Ionisation energy, electron affinity and minimum direct gap of films that contain selenium

The table lists ionisation energy, electron affinity and minimum direct gap for 12 films that contain selenium, calculated with LAK in VASP 6.6.1. Before this step, each structure was relaxed with PBE.

\begin{tabular}{lrrrrr}
\hline
crystal & crystal structure & film & ionisation energy (eV) & electron affinity (eV) & minimum direct gap (eV) \\
\hline
BaSeO4(100) & Pnma & 9.2 Å & 6.16 & 1.848 & 4.352 \\
Mg4CdSe5(11-20) & R3m & 4.3 Å & 6.59 & 3.307 & 3.286 \\
Bi2SeO2(101) & I4/mmm & 3.7 Å & 5.28 & 3.261 & 2.364 \\
NaBiSeS(11-20) & R3m & 8.3 Å & 5.10 & 2.991 & 2.259 \\
CdPbTeSe(11-20) & R3m & 8.7 Å & 5.34 & 3.245 & 2.199 \\
InAgSe2(110) & I-42d & 6.6 Å & 5.93 & 4.162 & 1.771 \\
Cd3TeSeS(100) & Imm2 & 8.9 Å & 5.67 & 4.085 & 1.585 \\
Bi2Se3(001) & Pnma & 22.9 Å & 5.66 & 4.226 & 1.436 \\
Ge3TeSeS(010) & Cm & 8.0 Å & 5.10 & 3.921 & 1.317 \\
Pb3TeSe2(100) & Immm & 8.9 Å & 4.67 & 3.596 & 1.120 \\
Ge2Sn2Te3Se(010) & Cm & 10.8 Å & 4.70 & 3.938 & 0.838 \\
Pb6SeS5(100) & C2/m & 6.4 Å & 4.54 & 4.209 & 0.674 \\
\hline
\end{tabular}

The table shows a tendency for minimum direct gap to follow ionisation energy. Crystals with a higher ionisation energy mostly have a larger minimum direct gap. Bi2Se3(001) and NaBiSeS(11-20) break the pattern. Ionisation energy: 5.66 eV for Bi2Se3(001), 5.10 eV for NaBiSeS(11-20). Minimum direct gap: 1.436 eV for Bi2Se3(001), 2.259 eV for NaBiSeS(11-20), so the minimum direct gap of Bi2Se3(001) is smaller.